**Computed layer spacing, band gap and mean nearest-neighbour distance across sheets that contain antimony**

For 10 sheets that contain antimony, we calculated the layer spacing, band gap and mean nearest-neighbour distance with rev-vdW-DF2 as implemented in Quantum ESPRESSO.

```
crystal                               form  layer spacing (Å)  band gap (eV)  mean nearest-neighbour distance (Å)
GeSb2Te3S                         2 layers              13.49            0.0                                2.892
Ge2BiSb3Te8                       2 layers              14.03            0.0                                2.970
GeSb2Se4                          2 layers              13.19            0.0                                2.778
ScGe2SbSe5                        2 layers              16.11            0.0                                2.753
GeSb2Te2Se2                       2 layers              13.58            0.0                                2.872
BSb          turned 180°, Sb over a hollow               2.61            0.0                                2.025
SiPbSbAs                          2 layers               9.16            0.0                                2.533
SnSb2Te4                          2 layers              13.86            0.4                                3.078
GeBiSbS4                          2 layers              12.40            0.6                                2.712
SnBiSbS4                          2 layers              12.66            0.6                                2.786
```

On the whole, the mean nearest-neighbour distance and the layer spacing rise together, with a larger mean nearest-neighbour distance mostly matching a larger layer spacing. GeSb2Te3S and ScGe2SbSe5 run against this tendency. GeSb2Te3S has the larger mean nearest-neighbour distance of the two (2.892 Å against 2.753 Å), yet its layer spacing is smaller (13.49 Å against 16.11 Å).